# Results for crystals of three elements: effective hole mass and formation energy

We calculated the effective hole mass and formation energy of 6 crystals of three elements with BLYP+D3, using SIESTA. The values are collected below.

```
crystal   structure  hole mass (mₑ)  formation energy (eV/atom)
Sr2I3Br        P3m1           0.748                     -2.3821
MgZnSe2      Pca2_1           0.421                     -1.1474
Al3Sb2As       P3m1           0.223                     -0.5031
ZnCd2Te3         Cm           0.147                     -0.4181
Ca2I3Br        P3m1           0.762                     -2.2893
MgGeAs2      Pna2_1           0.166                     -0.4515
```

The effective hole mass is largest for Ca2I3Br and smallest for ZnCd2Te3, with values of 0.762 mₑ and 0.147 mₑ. The effective hole mass and the formation energy tend to move in opposite directions: where the effective hole mass is larger, the formation energy is usually lower. Ca2I3Br goes against this tendency. Its effective hole mass is larger than that of Sr2I3Br (0.762 mₑ against 0.748 mₑ), yet its formation energy is higher (-2.2893 eV/atom against -2.3821 eV/atom).